For 14 films with (110) faces we calculated the density of states near the Fermi level and work function with PBE, running CP2K, and the results are summarised below. All structures were relaxed with PBEsol before these calculations.

```
crystal         crystal structure                     film  DOS within 0.2 eV of the Fermi level (states/eV per atom)  work function (eV)
HfTi2N3(110)               I4/mmm                    6.5 Å                                                        0.4                 2.5
Li2GaRh(110)                F-43m                    4.2 Å                                                        0.5                 3.4
SrPdPtAs2(110)             P4/nmm                    6.6 Å                                                        0.7                 3.9
TiIn(110)                  P4/mmm                   10.5 Å                                                        1.0                 4.1
ScNbSi4(110)                 F222                    6.4 Å                                                        0.7                 4.1
W3Mo2Si10(110)                  –  11 Å, Mo at the surface                                                        0.4                 4.3
VZn2Au(110)                P4/mmm                    3.9 Å                                                        0.7                 4.4
Ga2Pt(110)           antifluorite                   10.5 Å                                                        0.4                 4.5
TaMo(110)               CsCl type                    4.5 Å                                                        1.3                 4.6
TiAlRu2(110)               P4/mmm                    8.5 Å                                                        0.7                 4.7
Al2NiCu(110)               P4/mmm                    6.1 Å                                                        0.4                 4.7
NiPd(110)                  P4/mmm                    3.8 Å                                                        1.6                 4.8
NiPtSiGe(110)                Pmm2                    4.7 Å                                                        0.3                 4.8
MoB4(110)                    Immm                   12.6 Å                                                        0.2                 5.0
```

Of these crystals, MoB4(110) has the largest work function, at 5.0 eV, whilst HfTi2N3(110) has the smallest work function, at 2.5 eV. Across these crystals, the density of states near the Fermi level shows no clear trend with the work function. Splitting the table, the 3 crystals that contain titanium give a mean work function of 3.8 eV, the remainder 4.4 eV.